For 7 point defects in crystals that contain molybdenum, the table gives distance to the site's neighbours and substitution energy. The values come from PBEsol calculations that I run in VASP 6.6.1.

| crystal | crystal structure | defect | mean distance to neighbours (Å) | substitution energy (eV) |
|---|---|---|---|---|
| Al10WMo | P312 | Si-doped, cell of 48 atoms | 2.754 | 0.06 |
| Zn7Mo | Fm-3m | Li-doped, cell of 32 atoms | 2.700 | -1.18 |
| W2MoSe2S4 | – | P-doped, sheet, cell of 27 atoms | 2.418 | 1.53 |
| Al2Mo3C | P4_132 | Si-doped, cell of 24 atoms | 2.396 | 1.20 |
| LiMoC2 | R-3m | Bi-doped, cell of 28 atoms | 2.352 | 6.74 |
| TiMoC2 | R-3m | Nb-doped, cell of 28 atoms | 2.179 | -1.10 |
| W3MoO12 | P4 | Nb-doped, cell of 32 atoms | 1.922 | 0.09 |

Bi-doped LiMoC2 has the highest substitution energy in the table, 6.74 eV, and Li-doped Zn7Mo the lowest, -1.18 eV. I see no clear relation between the distance to the site's neighbours and the substitution energy in this table. All defects here are neutral. Their energies assume that atoms are exchanged with the pure elements.